Calculated formation energy and net spin moment per atom of crystals of four elements

The following table gives formation energy and net spin moment per atom for 12 crystals of four elements. The values were obtained from PBEsol calculations performed with VASP. Unlike the other columns, the mean atomic mass is determined by the formula alone.

| crystal | mean atomic mass (u) | formation energy (eV/atom) | net moment per atom (μB) |
|---|---|---|---|
| MnCrCdO4 (C2/c) | 40 | -1.6537 | 0.00 |
| ZrVSiC (R3m) | 46 | -0.5403 | 0.08 |
| NbV2RuO8 (Cm) | 35 | -2.1625 | 0.08 |
| TiAl2BiO6 (P4/mmm) | 41 | -2.2465 | 0.10 |
| CoAg5Pd3Sn3 (P3m1) | 106 | -0.1154 | 0.15 |
| TiNbV2O8 (P2/m) | 31 | -2.6858 | 0.24 |
| Mn3Co2IrGe6 (Cmmm) | 76 | -0.2002 | 0.44 |
| KEuZn5Pd5 (Cmm2) | 88 | -0.4356 | 0.57 |
| V2MnCoO7 (C2) | 30 | -1.9412 | 0.69 |
| SmYAu2Bi4 (P4mm) | 184 | -0.5877 | 0.70 |
| ZnFe4GeO8 (F-43m) | 35 | -1.3114 | 1.29 |
| Fe2CoNi4Pd (Pmma) | 64 | -0.0468 | 1.29 |

Formation energy and mean atomic mass broadly go together in this set, with a higher formation energy usually matched by a higher mean atomic mass. The tendency does not hold for Fe2CoNi4Pd and SmYAu2Bi4. Although Fe2CoNi4Pd has a higher formation energy (-0.0468 eV/atom, against -0.5877 eV/atom for SmYAu2Bi4), its mean atomic mass of 64 u is lower than the 184 u of SmYAu2Bi4.